The table lists 7 crystals of space group Fm-3m together with their Young's modulus, lattice parameter a and elastic constant C11. All values were calculated with vdW-DF2 in SIESTA.

```
crystal   Young's modulus (GPa)   a (Å)  C11 (GPa)
Li3Cd                        21  6.6074      26.40
Li3Zn                        22  6.3376      27.65
Li3Ag                        25  6.4506      33.27
Li3Au                        35  6.3330      42.36
RbKCd2F6                     63  9.0390     109.00
RbKCa2F6                     69  9.0371     112.54
RbKMg2F6                    110  8.2614     119.86
```

Of all the crystals here, RbKMg2F6 has the highest elastic constant C11, with 119.86 GPa. The lowest elastic constant C11 is found for Li3Cd, with 26.40 GPa. For these crystals, Young's modulus and elastic constant C11 rank in exactly the same way. Not one crystal is out of place.